Calculated densities of states near the Fermi level of crystals that contain aluminium

The 11 crystals that contain aluminium below are listed with their densities of states near the Fermi level, computed by LDA in SIESTA 5.4.2. Before the calculations reported here, each structure was relaxed using r2SCAN. The mean atomic mass is not a calculated result. It follows from the chemical formula.

| crystal | structure | mean atomic mass (u) | DOS within 0.2 eV of the Fermi level (states/eV per atom) |
|---|---|---|---|
| AlRu7 | Fm-3m | 92 | 1.16 |
| Al2Ir | I4_1/amd | 82 | 0.41 |
| NbAlRu2 | P4/mmm | 81 | 0.33 |
| Al3PtRu2 | Cmmm | 80 | 0.27 |
| Ba3Al2Si2 | Immm | 75 | 0.48 |
| Al6CuPt2 | P-3m1 | 68 | 0.34 |
| Al6CuPt | P-6m2 | 53 | 0.45 |
| HfTi3Al2C2 | P3m1 | 50 | 0.35 |
| Mn5Al4Ga | P4/mmm | 45 | 1.16 |
| SrAl4 | I4/mmm | 39 | 0.25 |
| ZnAl4Ni | I422 | 39 | 0.35 |

Within this set, the density of states near the Fermi level gives no useful indication of the mean atomic mass.